The maximum gap near the Fermi level and maximum shift of a host atom reported here for 9 point defects in crystals that contain arsenic are calculated values. I obtained them with PBE+D3(BJ), as implemented in VASP 6.6.1, and list them in the table.

```
crystal       crystal structure                                                               defect  max. gap near the Fermi level (eV)  max. shift of a host atom (Å)
HfAsI                      P3m1  I vacancy, −1% biaxial strain in the (0001) plane, cell of 26 atoms                                0.59                          0.059
As2Te3                     C2/m                           Te vacancy (site 1 of 3), cell of 29 atoms                                0.24                          0.105
Sb2As2Te3Se3                 Cm                    As-on-Sb antisite (site 1 of 2), cell of 30 atoms                                0.29                          0.119
Be2SiGeAs4                  I-4                    Si-on-Be antisite (site 2 of 2), cell of 40 atoms                                0.42                          0.132
AlAs                   wurtzite                                  As-on-Al antisite, cell of 36 atoms                                0.75                          0.137
Al3SbAs2                   P3m1                          Al vacancy (next to 4 As), cell of 23 atoms                                0.82                          0.236
As2S3                      C2/m                           As vacancy (3-fold site), cell of 29 atoms                                0.96                          0.272
As2Se3                     C2/m                           Se vacancy (site 3 of 3), cell of 29 atoms                                0.46                          0.360
Si3As2O9                 P6_3/m                  O vacancy (next to 1 As and 1 Si), cell of 27 atoms                                3.58                          0.403
```

On the whole, the maximum shift of a host atom rises with the maximum gap near the Fermi level: where the maximum gap near the Fermi level is larger, the maximum shift of a host atom is mostly larger too. This does not hold for the I vacancy in HfAsI and the As-on-Sb antisite in Sb2As2Te3Se3. Although the I vacancy in HfAsI has the larger maximum gap near the Fermi level (0.59 eV against 0.29 eV), its maximum shift of a host atom (0.059 Å) is smaller than that of the As-on-Sb antisite in Sb2As2Te3Se3 (0.119 Å). A further exception is found for the As-on-Al antisite in AlAs and the Se vacancy in As2Se3: the As-on-Al antisite in AlAs has the larger maximum gap near the Fermi level (0.75 eV against 0.46 eV), yet its maximum shift of a host atom of 0.137 Å is smaller than the 0.360 Å of the Se vacancy in As2Se3. I find the largest maximum gap near the Fermi level for the O vacancy in Si3As2O9 (3.58 eV) and the smallest maximum gap near the Fermi level for the Te vacancy in As2Te3 (0.24 eV).